## Crystals of four elements: calculated densities of states near the Fermi level

For 13 crystals of four elements, the densities of states near the Fermi level were calculated in VASP at the LDA level and are listed below. Structures used here had been relaxed beforehand with PBEsol. Mean atomic mass in the table comes from the chemical formula, not from the calculations.

| crystal | structure | DOS within 0.2 eV of the Fermi level (states/eV per atom) | mean atomic mass (u) |
|---|---|---|---|
| ZrAgSiAs | P4/nmm | 0.22 | 76 |
| GaIn3Sb3N | Pmm2 | 0.24 | 99 |
| Zn3CrAs2Cl2 | Cmm2 | 0.25 | 59 |
| TiTaGe2O6 | P4/mmm | 0.32 | 47 |
| CaNb2PbO6 | Amm2 | 0.32 | 53 |
| ZrTiSi3Ge | C2 | 0.36 | 49 |
| CrFeB7C | Pm | 0.38 | 20 |
| SrZrTi2O6 | P4/mmm | 0.48 | 37 |
| ZrTa2IrSi4 | Pm | 0.49 | 95 |
| CaMn2CdBi4 | Pmm2 | 0.62 | 137 |
| TiVSiGe | Pm | 0.68 | 50 |
| Mn2FeSe2S | P3m1 | 0.84 | 59 |
| RbSn2PCl6 | P4/mmm | 1.41 | 57 |

Density of states near the Fermi level and mean atomic mass do not appear to be related in any clear way here. The highest density of states near the Fermi level in the table belongs to RbSn2PCl6 (1.41 states/eV per atom), the lowest to ZrAgSiAs (0.22 states/eV per atom).